# Computed band gaps for crystals of space group C2

The following table presents calculated values of the band gaps for 6 crystals of space group C2. The calculations were performed in the unnamed code with r2SCAN+D3(BJ)-ATM. Prior to these calculations, the crystal structures were relaxed with r2SCAN. The column for the mean atomic mass is derived from the formula of each crystal rather than from the calculations.

| crystal | mean atomic mass (u) | band gap (eV) |
|---|---|---|
| YScSi2O7 | 27.46 | 5.29 |
| TiSi2GeO8 | 25.39 | 4.96 |
| Ti2SiGeO8 | 27.04 | 4.58 |
| SiGeSn2O8 | 38.84 | 3.37 |
| Al2Ga3InP6 | 46.98 | 1.88 |
| Ta3WSi8 | 79.28 | 0.00 |

Crystals with a larger band gap tend to have a lower mean atomic mass, although the relation is not strict. YScSi2O7 departs from this tendency: its band gap is larger than that of TiSi2GeO8 (5.29 eV against 4.96 eV), yet its mean atomic mass is higher (27.46 u against 25.39 u). The largest band gap in the table belongs to YScSi2O7, at 5.29 eV, while the smallest is that of Ta3WSi8, at 0.00 eV.